The table below covers 12 crystals of two elements. Its columns give the degree of spin polarisation near the Fermi level, density of states near the Fermi level and maximum atomic spin moment. None of these values was measured. They come from LDA calculations in VASP 6.6.1. The geometry of each crystal was relaxed earlier, using PBEsol.

| crystal | degree of spin polarisation (%) | DOS within 0.2 eV of the Fermi level (states/eV per atom) | max. spin moment of an atom (μB) |
|---|---|---|---|
| Co2Ni (I4/mcm) | 74 | 1.24 | 1.670 |
| Co7Cu (P4/mmm) | 70 | 1.23 | 1.592 |
| Co6Cu (R-3m) | 64 | 1.07 | 1.553 |
| FePd (NiAs type) | 61 | 0.80 | 2.757 |
| Fe2As (P4/nmm) | 58 | 1.11 | 2.052 |
| MnAs (Pnma) | 50 | 0.57 | 1.591 |
| Co2B (I4/mcm) | 48 | 1.13 | 0.795 |
| Co7W (P4/mmm) | 35 | 1.14 | 1.715 |
| Mn3Fe5 (Cmm2) | 34 | 1.41 | 2.065 |
| CrSn2 (P6_422) | 32 | 0.89 | 2.263 |
| AlCo (C2/m) | 24 | 0.88 | 0.340 |
| Fe2Ni (Cmme) | 4 | 1.16 | 2.237 |

The maximum atomic spin moment and the degree of spin polarisation near the Fermi level do not follow each other in any clear way in this set. The degree of spin polarisation near the Fermi level spans a range from 4 % for Fe2Ni to 74 % for Co2Ni.